We begin with a table of 16 films with (001) faces, giving the density of states near the Fermi level and mean nearest-neighbour distance of each as calculated with r2SCAN in the unnamed program.

```
crystal,crystal structure,film,DOS within 0.2 eV of the Fermi level (states/eV per atom),mean nearest-neighbour distance (Å)
CsSeO4(001),I4_1/amd,14.6 Å,1.371,1.886
HfNbO4(001),I4_1/a,7.8 Å,0.809,1.959
TiC(001),rock salt,17.2 Å,0.125,2.129
ZrN(001),rock salt,6.8 Å,0.319,2.229
ScC(001),rock salt,18.5 Å,0.731,2.318
Ni3Sn2(001),Pnma,8.2 Å,0.678,2.501
TiSi2(001),Fddd,17.0 Å,0.467,2.512
Ti3Ta2Si10(001),–,"11 Å, Ta at the surface",0.662,2.545
AlPd8(001),I4/mmm,3.9 Å,1.239,2.573
W(001),bcc,6.4 Å,1.083,2.605
LuZrS2(001),–,"11 Å, Zr at the surface",0.507,2.641
LuYS2(001),–,"11 Å, Y at the surface",0.392,2.685
TaW2Mo(001),–,"9 Å, Ta at the surface",0.658,2.685
Nb2W(001),–,"10 Å, Nb at the surface",1.145,2.740
Pd(001),fcc,13.7 Å,2.029,2.753
Ag(001),–,"10 Å, Ag at the surface",0.253,2.867
```

No clear tendency links the mean nearest-neighbour distances to the densities of states near the Fermi level of these crystals. Although Nb2W(001) and Pd(001) share practically the same mean nearest-neighbour distance (2.740 Å, 2.753 Å), their densities of states near the Fermi level of 1.145 states/eV per atom and 2.029 states/eV per atom are clearly apart.